### Comparing shear modulus and elastic constant C33 across crystals that contain zirconium

To get a feel for how such data can be read, we start from a table of 10 crystals that contain zirconium. Their shear modulus and elastic constant C33 were calculated with SevenNet-0 in SevenNet. We should keep in mind that the mean atomic mass is fixed by the formula and is therefore not a calculated result.

```
crystal,structure,shear modulus (GPa),C33 (GPa),mean atomic mass (u)
ZrPbS2F2,P4mm,13.5,13,67
CaZr4O8,R-3m,28.3,66,41
ZrTiMn2O6,R3,42.9,179,34
Ba3Zr2O7,I4/mmm,63.0,193,59
YZr3HfAlN2,P3m1,41.6,196,75
ZrTiInN,P-6m2,43.4,198,67
Zr4HfS10,I4/m,27.4,204,58
ZrCo2Si6,I4/mmm,46.1,236,42
Zr2Cr2SiC3,P3m1,83.9,295,44
ZrHfPb2O6,P4/mmm,74.1,300,78
```

Reading down the column, we find that the elastic constant C33 is highest for ZrHfPb2O6, at 300 GPa, and lowest for ZrPbS2F2, at 13 GPa. There is a clear trend between the shear modulus and the elastic constant C33. On the whole, the crystals with a higher shear modulus also show a higher elastic constant C33. The comparison of ZrTiMn2O6 with Zr4HfS10 goes against the trend. Although ZrTiMn2O6 has the higher shear modulus of the two, 42.9 GPa rather than 27.4 GPa, its elastic constant C33 is lower: 179 GPa against 204 GPa.